The values below are density of states near the Fermi level and substitution energy of 7 point defects in crystals that contain tellurium, computed with r2SCAN+D3(BJ) as implemented in VASP 6.6.1.

```
crystal      crystal structure                      defect  DOS within 0.4 eV of the Fermi level (states/eV per atom)  substitution energy (eV)
ZrHfTe2Se2                P3m1  As-doped, cell of 24 atoms                                                       0.19                      1.74
HfTe2                CdI2 type  Ta-doped, cell of 27 atoms                                                       0.28                      2.09
In3Te4                    R-3m  Ge-doped, cell of 28 atoms                                                       0.22                      0.90
Pt4Te7S                   P3m1  Se-doped, cell of 36 atoms                                                       0.35                      0.13
Sb8Te3                    C2/m   I-doped, cell of 33 atoms                                                       0.31                      0.15
ZrTiTe4                   P2/m   S-doped, cell of 24 atoms                                                       0.37                     -1.08
W2Mo2Te5Se3                 Pm  As-doped, cell of 24 atoms                                                       0.28                      0.56
```

As a tendency, density of states near the Fermi level and substitution energy move in opposite directions across these crystals. The tendency does not hold for Ta-doped HfTe2 and Ge-doped In3Te4. With 0.28 states/eV per atom against 0.22 states/eV per atom, Ta-doped HfTe2 leads in density of states near the Fermi level, while its substitution energy of 2.09 eV is higher than the 0.90 eV of Ge-doped In3Te4. Of all entries, S-doped ZrTiTe4 has the highest density of states near the Fermi level, 0.37 states/eV per atom, and As-doped ZrHfTe2Se2 the lowest, 0.19 states/eV per atom. Defect energies are for neutral defects, with atoms exchanged with the pure elements.